**Computed density of states near the Fermi level and work function for films with (001) faces**

The density of states near the Fermi level and work function of the 15 films with (001) faces in the following table are calculated values, obtained with WC as implemented in Quantum ESPRESSO 7.5. The crystal structures used here had been relaxed beforehand with PBEsol.

| crystal | crystal structure | film | DOS within 0.2 eV of the Fermi level (states/eV per atom) | work function (eV) |
|---|---|---|---|---|
| CrO2(001) | – | 7 Å, O at the surface | 0.159 | 5.90 |
| Cr5S4O6(001) | – | 7 Å, S at the surface | 0.326 | 5.35 |
| MnP(001) | Pnma | 11.6 Å | 0.645 | 4.95 |
| IrSi(001) | Pnma | 12.5 Å | 0.459 | 4.83 |
| Cr5Se4O6(001) | – | 7 Å, Se at the surface | 0.501 | 4.70 |
| AlAu(001) | – | 12 Å, Al at the surface | 0.331 | 4.34 |
| RuO2(001) | rutile | 7.7 Å | 0.486 | 4.33 |
| Al3Au4Sn(001) | – | 12 Å, Sn at the surface | 0.374 | 4.32 |
| Ti2Co(001) | – | 10 Å, Ti at the surface | 1.383 | 4.24 |
| HfC(001) | – | 12 Å, Hf at the surface | 0.146 | 4.22 |
| Hf3W2C5(001) | – | 12 Å, W at the surface | 0.531 | 4.09 |
| ZrTiCo(001) | – | 10 Å, Zr at the surface | 1.111 | 4.05 |
| GaIn2(001) | I4/mmm | 18.9 Å | 0.419 | 4.05 |
| ZrTiN2(001) | Pmmn | 12.4 Å | 0.486 | 2.97 |
| TiN(001) | rock salt | 10.5 Å | 0.412 | 2.92 |

No evident connection between the density of states near the Fermi level and the work function emerges from these data. For the 3 crystals that contain chromium, the mean work function comes to 5.32 eV, and for the others to 4.11 eV.